Computed elastic constant C33, density of states near the Fermi level and elastic constant C13 for a set of crystals of space group P4/mmm

CP2K calculations at the LDA level supplied the elastic constant C33, density of states near the Fermi level and elastic constant C13 of the 10 crystals of space group P4/mmm collected here.

| crystal | C33 (GPa) | DOS within 0.2 eV of the Fermi level (states/eV per atom) | C13 (GPa) |
|---|---|---|---|
| YScP2 | 247.72 | 0.12 | 31 |
| Cd2Sn2TeSe3 | 134.90 | 0.19 | 25 |
| ZnSnTeSe | 110.55 | 0.29 | 28 |
| NiCu2Hg | 225.00 | 0.30 | 146 |
| YScAs2 | 221.74 | 0.12 | 28 |
| GaInSe2 | 123.45 | 0.38 | 42 |
| MgHgTeSe | 97.82 | 0.27 | 40 |
| CdHgTeSe | 120.13 | 0.37 | 42 |
| HgGeTeSe | 116.92 | 0.32 | 34 |
| CdSnTeSe | 118.02 | 0.23 | 26 |

Where the density of states near the Fermi level is higher, the elastic constant C13 is usually higher too. The rule does not hold for every pair. CdSnTeSe has a higher density of states near the Fermi level than YScP2 (0.23 states/eV per atom against 0.12 states/eV per atom), yet a lower elastic constant C13 (26 GPa against 31 GPa). Among the 7 crystals that contain selenium, the mean density of states near the Fermi level is 0.29 states/eV per atom, compared with 0.18 states/eV per atom among the others.